Crystals that contain lanthanum: calculated formation energy and density

Here we compare 9 crystals that contain lanthanum in terms of their formation energy and density. The values were computed with PBEsol, using the unnamed code.

| crystal | structure | formation energy (eV/atom) | density (g/cm³) |
|---|---|---|---|
| LaBC | I4mm | 0.21 | 5.0 |
| La3Sc | Imm2 | 0.07 | 6.1 |
| LaIn2N3 | P-3m1 | -0.32 | 8.0 |
| LaWB4 | Cmmm | -0.49 | 8.9 |
| La3Ag4Sn4 | Immm | -0.63 | 8.2 |
| LaRu2As2 | I4/mmm | -0.78 | 8.9 |
| La2Ag2Si3O10 | I4/mmm | -2.44 | 6.6 |
| CaLa2MnO6 | R-3 | -2.94 | 6.1 |
| SrLaZr2O6 | I-42m | -3.30 | 6.1 |

In this set, no crystal exceeds LaBC in formation energy (0.21 eV/atom), and none falls below SrLaZr2O6 (-3.30 eV/atom). No clear connection between the formation energy and the density emerges from these data. A useful split is between the 3 crystals that contain oxygen and the others. The mean formation energy is -2.89 eV/atom for the former and -0.32 eV/atom for the latter.